### Calculated mean nearest-neighbour distance, band gap and density of crystals of space group R3m

For 9 crystals of space group R3m, the mean nearest-neighbour distance, band gap and density were obtained from RPBE calculations in SIESTA and are collected in the following table.

| crystal | mean nearest-neighbour distance (Å) | band gap (eV) | density (g/cm³) |
|---|---|---|---|
| BaTiO3 | 2.0538 | 2.8 | 5.6 |
| Hg5TeSe2S2 | 2.7118 | 0.0 | 6.9 |
| CdHgTeSe | 2.7802 | 0.0 | 6.2 |
| ZnBe3Te3S | 2.3406 | 2.1 | 4.6 |
| AlInBi2 | 2.8678 | 0.0 | 6.1 |
| AlInP2 | 2.4511 | 1.4 | 3.5 |
| ZnBe3Se3S | 2.2338 | 2.9 | 4.1 |
| GaAlP2 | 2.4012 | 1.7 | 3.1 |
| GeSn6Pb9 | 2.9650 | 0.0 | 6.5 |

The mean nearest-neighbour distance ranges from 2.0538 Å for BaTiO3 to 2.9650 Å for GeSn6Pb9. In most cases, the mean nearest-neighbour distance is smaller where the band gap is larger. This tendency does not hold for ZnBe3Se3S and BaTiO3. Although ZnBe3Se3S has the larger band gap of the two (2.9 eV against 2.8 eV), its mean nearest-neighbour distance, 2.2338 Å, is larger than that of BaTiO3, 2.0538 Å.

Measured band gaps are, as a rule, larger than those calculated with RPBE. With RPBE, the calculated volumes typically exceed the measured ones by a small amount, which leads to slightly underestimated densities.